## Table of change in volume per atom and distance to the site's neighbours for point defects in crystals that contain iron

Calculations with PET-OMat-S, performed in UPET, yield the change in volume per atom and distance to the site's neighbours of the 12 point defects in crystals that contain iron listed below.

<table>
<tr><th>crystal</th><th>crystal structure</th><th>defect</th><th>change in volume (%)</th><th>mean distance to neighbours (Å)</th></tr>
<tr><td>Fe11Si5</td><td>Pm-3m</td><td>Sb-doped, cell of 32 atoms</td><td>3.1</td><td>2.533</td></tr>
<tr><td>Fe4CoNi3</td><td>Cmmm</td><td>8.33% Pt</td><td>1.7</td><td>2.581</td></tr>
<tr><td>FeNi</td><td>P4mm</td><td>12.5% Al</td><td>0.8</td><td>2.535</td></tr>
<tr><td>HfFe2</td><td>cubic Laves</td><td>25% Mn</td><td>0.2</td><td>2.462</td></tr>
<tr><td>Fe2P</td><td>P4/nmm</td><td>6.25% Mn</td><td>0.2</td><td>2.216</td></tr>
<tr><td>Fe7Ni</td><td>Im-3m</td><td>Cu-doped, cell of 32 atoms</td><td>0.2</td><td>2.479</td></tr>
<tr><td>Fe</td><td>bcc</td><td>6.25% Li</td><td>−0.2</td><td>2.463</td></tr>
<tr><td>Fe2Ni</td><td>I4/mmm</td><td>25% Co</td><td>−1.0</td><td>2.525</td></tr>
<tr><td>ZrFe2</td><td>cubic Laves</td><td>12.5% Ta</td><td>−1.1</td><td>2.913</td></tr>
<tr><td>SrFe2P4O14</td><td>P-1</td><td>Ge-doped, cell of 42 atoms</td><td>−2.0</td><td>1.915</td></tr>
<tr><td>Fe2PtRu</td><td>P4/mmm</td><td>Mn-doped, cell of 32 atoms</td><td>−5.6</td><td>2.604</td></tr>
<tr><td>Fe3Pd3Pt2</td><td>P-4m2</td><td>25% Zn</td><td>−6.5</td><td>2.703</td></tr>
</table>

Within this table, the change in volume per atom and the distance to the site's neighbours show no clear relation. The largest distance to the site's neighbours in the table belongs to ZrFe2 with 12.5% Ta, with 2.913 Å, and the smallest to Ge-doped SrFe2P4O14, with 1.915 Å.